## Elemental crystals: volume per atom and density

Here we collect 14 elemental crystals together with their volume per atom and density. Every value was calculated with r2SCAN, using the unnamed code.

| crystal | volume per atom (Å³) | density (g/cm³) |
|---|---|---|
| K (P-1) | 78.13 | 0.8 |
| K (hcp) | 76.50 | 0.8 |
| Tl (I4/mmm) | 29.82 | 11.4 |
| Sn (Pm-3n) | 28.04 | 7.0 |
| Cd (bcc) | 22.12 | 8.4 |
| Rh (diamond) | 20.34 | 8.4 |
| Ga (Pm-3n) | 18.43 | 6.3 |
| F (Cmce) | 14.25 | 2.2 |
| Co (P6/mmm) | 10.80 | 9.1 |
| Co (hcp) | 10.63 | 9.2 |
| Ni (Fddd) | 10.55 | 9.2 |
| C (Cmme) | 9.37 | 2.1 |
| C (bcc) | 6.81 | 2.9 |
| B (bcc) | 6.04 | 3.0 |

In this table, the volume per atom and the density show no clear relation to each other. Density follows from two numbers: the mean atomic mass and the volume per atom. Their ratio, in u per Å³, times 1.6605 is the density in g/cm³. The volume per atom is largest for K (P-1), at 78.13 Å³, and smallest for B, at 6.04 Å³.